### Table: band gap, surface energy and mean nearest-neighbour distance of films with (110) faces

The table below gives the band gap, surface energy and mean nearest-neighbour distance of 6 films with (110) faces, all calculated with PBE+D3(BJ) in VASP.

```
crystal    crystal structure    film  band gap (eV)  surface energy (J/m²)  mean nearest-neighbour distance (Å)
LiCl(110)          rock salt   3.6 Å           5.19                  0.424                               2.2968
ZnTe(110)        zinc blende  10.9 Å           1.71                  0.466                               2.6098
ZnS(110)         zinc blende  11.4 Å           2.39                  0.678                               2.2943
AlSb(110)        zinc blende  19.5 Å           0.61                  0.757                               2.6612
GaAs(110)        zinc blende  10.1 Å           0.76                  0.829                               2.4512
AlN(110)           rock salt   4.3 Å           0.00                  4.082                               1.9888
```

In most cases a higher surface energy goes with a smaller band gap, although there are exceptions. ZnS(110) goes against this: its surface energy is higher than that of ZnTe(110) (0.678 J/m² against 0.466 J/m²), yet its band gap is larger (2.39 eV against 1.71 eV). LiCl(110) has the largest band gap in the table, at 5.19 eV, and AlN(110) the smallest, at 0.00 eV.